Calculated with SevenNet-0 in SevenNet, the density and lattice parameter a of 6 crystals of space group Pnma that contain palladium are collected in the table below.

| crystal | density (g/cm³) | a (Å) |
|---|---|---|
| Pd2Si | 9.158 | 6.129 |
| AlPd2 | 8.975 | 5.460 |
| HfPdSi | 10.616 | 6.631 |
| Pd3P | 9.745 | 5.953 |
| PdGe | 8.933 | 5.881 |
| ThPd | 11.399 | 7.295 |

Where the lattice parameter a is larger, the density is usually higher too. Compare Pd2Si with Pd3P: the lattice parameter a is 6.129 Å against 5.953 Å, while the density is 9.158 g/cm³ against 9.745 g/cm³, so Pd2Si has the lower density despite the larger lattice parameter a.